# Computed Young's modulus, bulk modulus and formation energy for crystals of three elements

We calculated the Young's modulus, bulk modulus and formation energy of 8 crystals of three elements with PBEsol, using VASP 6.6.1, and list them in the following table.

<table>
<tr><th>crystal</th><th>structure</th><th>Young's modulus (GPa)</th><th>bulk modulus (GPa)</th><th>formation energy (eV/atom)</th></tr>
<tr><td>Pt4TeS3</td><td>I-42m</td><td>70.66</td><td>127.8</td><td>-0.303</td></tr>
<tr><td>Ba3GeSe4</td><td>Pm-3m</td><td>56.83</td><td>42.5</td><td>-1.431</td></tr>
<tr><td>Ta2MoB6</td><td>R-3m</td><td>480.89</td><td>316.7</td><td>-0.577</td></tr>
<tr><td>MgBi2O6</td><td>P-42_1m</td><td>137.37</td><td>123.4</td><td>-1.253</td></tr>
<tr><td>Zn2TeSe</td><td>I-42d</td><td>68.14</td><td>57.5</td><td>-0.521</td></tr>
<tr><td>ZrAl2Ru</td><td>F-43m</td><td>115.58</td><td>159.0</td><td>-0.513</td></tr>
<tr><td>Cs3P2Cl9</td><td>P-3m1</td><td>19.91</td><td>12.8</td><td>-1.317</td></tr>
<tr><td>Ga2AsBr</td><td>Pmn2_1</td><td>25.12</td><td>27.8</td><td>-0.247</td></tr>
</table>

Of all entries, Ga2AsBr has the highest formation energy, at -0.247 eV/atom, and Ba3GeSe4 the lowest formation energy, at -1.431 eV/atom. Knowing the formation energy of a crystal here says little about its bulk modulus.